Table of density, band gap and volume per atom: crystals of four elements

Listed here are the density, band gap and volume per atom of 11 crystals of four elements, as obtained from PBEsol+D3(BJ) calculations run in SIESTA 5.4.2. The mean atomic mass in the table is not a result of the calculations. It follows directly from the formula.

| crystal | structure | density (g/cm³) | band gap (eV) | mean atomic mass (u) | volume per atom (Å³) |
|---|---|---|---|---|---|
| GaAgHg2Te4 | I-42m | 7.175 | 0.000 | 136.15 | 31.5 |
| K5AuAsP | P6_3mc | 3.407 | 0.692 | 62.29 | 30.4 |
| In4TeSe2S | Pm | 5.546 | 0.362 | 97.11 | 29.1 |
| AlIn4Sb2As3 | Cm | 5.466 | 0.000 | 95.45 | 29.0 |
| Al4Sb2AsP | Pm | 3.822 | 0.534 | 57.17 | 24.8 |
| In4BSb2P3 | Cm | 5.450 | 0.000 | 80.65 | 24.6 |
| In3AsPN | Imm2 | 5.762 | 0.000 | 77.39 | 22.3 |
| Cs2InBiF6 | Fm-3m | 5.371 | 1.583 | 70.36 | 21.8 |
| Cs2CuBiF6 | Fm-3m | 6.158 | 1.158 | 65.23 | 17.6 |
| SrCdS2O8 | Amm2 | 4.172 | 3.001 | 32.68 | 13.0 |
| AlGaInN3 | Cm | 5.720 | 1.408 | 42.26 | 12.3 |

As a rule, the band gap is smaller where the mean atomic mass is higher, though the rule is not strict. One exception is Cs2InBiF6. Its mean atomic mass is higher than that of Al4Sb2AsP (70.36 u against 57.17 u), and still its band gap, at 1.583 eV, is larger than that of Al4Sb2AsP, at 0.534 eV.